Calculated values only: elastic constant C44, volume per atom and bulk modulus of 7 crystals of space group P4mm, obtained with MACE 0.3.16 at the MACE-MPA-0 level. Mean atomic mass follows from the chemical formula alone and is given for comparison.

```
crystal	C44 (GPa)	volume per atom (Å³)	mean atomic mass (u)	bulk modulus (GPa)
Ti2SnPb3O9	24.1	14.6	65.34	69.5
TaAl3Rh2	107.7	14.6	77.95	178.2
TiTaCo9W	151.1	11.9	78.59	224.0
Al2CoPt3	48.8	14.0	116.36	173.3
TiIr3Ru3Mo	178.6	14.6	127.96	299.5
LiTi2Ag	27.4	17.2	52.64	58.1
YFeBC	0.6	12.2	41.89	149.0
```

A higher mean atomic mass tends to come with a higher elastic constant C44 in this set. Ti2SnPb3O9 and LiTi2Ag go against this: Ti2SnPb3O9 has the higher mean atomic mass (65.34 u against 52.64 u), yet its elastic constant C44 is lower, 24.1 GPa against 27.4 GPa. The elastic constant C44 ranges from 0.6 GPa for YFeBC to 178.6 GPa for TiIr3Ru3Mo.